Listed below are 8 crystals that contain niobium together with their formation energy and density of states near the Fermi level, as calculated with PBEsol in VASP 6.6.1. It should be kept in mind that the mean atomic mass follows from the formula alone and is not a computed result.

```
crystal     structure  formation energy (eV/atom)  DOS within 0.2 eV of the Fermi level (states/eV per atom)  mean atomic mass (u)
Ta2NbW3          Cmm2                     −0.0289                                                       0.73                   168
NbCoRu2        P4/mmm                     −0.1497                                                       1.08                    88
Ta3NbCN3           Cm                     −0.6717                                                       0.31                    86
NbW2CN2            C2                     −0.6545                                                       0.30                    83
Ta3Nb2C5          R3m                     −0.0670                                                       0.44                    79
TaNbCrC3         Imm2                     −0.3493                                                       0.43                    60
CaZrNbPbO6      F-43m                     −2.6667                                                       0.32                    53
YNbB4            Pmmm                     −0.7626                                                       0.13                    38
```

The density of states near the Fermi level spans a range from 0.13 states/eV per atom for YNbB4 to 1.08 states/eV per atom for NbCoRu2. On the whole, the density of states near the Fermi level is higher in crystals whose formation energy is higher, although not in every case. A counterexample is provided by NbW2CN2 and CaZrNbPbO6. With a formation energy of −0.6545 eV/atom, NbW2CN2 lies above CaZrNbPbO6 at −2.6667 eV/atom, but its density of states near the Fermi level, at 0.30 states/eV per atom, is lower than the 0.32 states/eV per atom found for CaZrNbPbO6.